### Crystals of three elements: elastic constant C12 and basal-plane product of resistivity and mean free path

For this part of the report, 15 crystals of three elements were calculated with r2SCAN in the unnamed plane-wave code, and their elastic constant C12 and basal-plane product of resistivity and mean free path are given in the table.

```
crystal   structure  C12 (GPa)  basal-plane product of resistivity and mean free path (×10⁻¹⁶ Ω m²)
ZrTaSi2        R-3m      78.48                                                                 13.5
Cu2AgPt       I-4m2     166.26                                                                  9.5
TaNbN          P3m1     130.24                                                                 11.5
Ta2CuIr      I4/mmm     235.63                                                                  8.8
NbW2C3        P-6m2     230.02                                                                 11.0
LaMg2Ge2      P-3m1      40.33                                                                 15.7
TaVW2        P4/mmm     229.23                                                                  6.1
TaWGe4       P4/mmm     130.28                                                                 15.7
Nb2CuRu      I4/mmm     214.04                                                                  8.1
TiMoC         I-4m2     114.79                                                                 17.3
TaRuGe       P4/nmm     124.01                                                                 11.4
TaWC           P3m1     147.55                                                                 11.6
WMoC          I-4m2     119.51                                                                 12.3
TiWGe2         P4mm     102.71                                                                  9.1
AgRhRu2        P3m1     178.30                                                                  4.8
```

I found that a higher elastic constant C12 usually went together with a smaller basal-plane product of resistivity and mean free path. The trend was broken by TaWGe4 and TiWGe2: although the elastic constant C12 of TaWGe4 (130.28 GPa) was higher than that of TiWGe2 (102.71 GPa), its basal-plane product of resistivity and mean free path (15.7 ×10⁻¹⁶ Ω m²) was larger than that of TiWGe2 (9.1 ×10⁻¹⁶ Ω m²).